# Crystals of two elements compared by elastic constant C13 and longitudinal speed of sound

The table lists elastic constant C13 and longitudinal speed of sound for 8 crystals of two elements, calculated with vdW-DF-C09 in SIESTA.

| crystal | C13 (GPa) | longitudinal speed of sound (km/s) |
|---|---|---|
| PdPb2 (I4/mmm) | 51.24 | 2.6 |
| In2Te5 (I4/m) | 10.52 | 2.7 |
| Ge3C (P3m1) | 42.91 | 5.2 |
| RuW (WC type) | 191.81 | 5.6 |
| GaP (wurtzite) | 31.57 | 6.0 |
| Mg3P2 (P-3m1) | 33.10 | 6.8 |
| Al2Ru (I4/mmm) | 115.92 | 7.4 |
| BP (wurtzite) | 29.55 | 11.3 |

The elastic constant C13 ranges from 10.52 GPa for In2Te5 up to 191.81 GPa for RuW. In this table, the longitudinal speed of sound and the elastic constant C13 are not related in any clear way. Averaged over the 3 crystals that contain phosphorus, the elastic constant C13 is 31.41 GPa, against 82.48 GPa for the rest.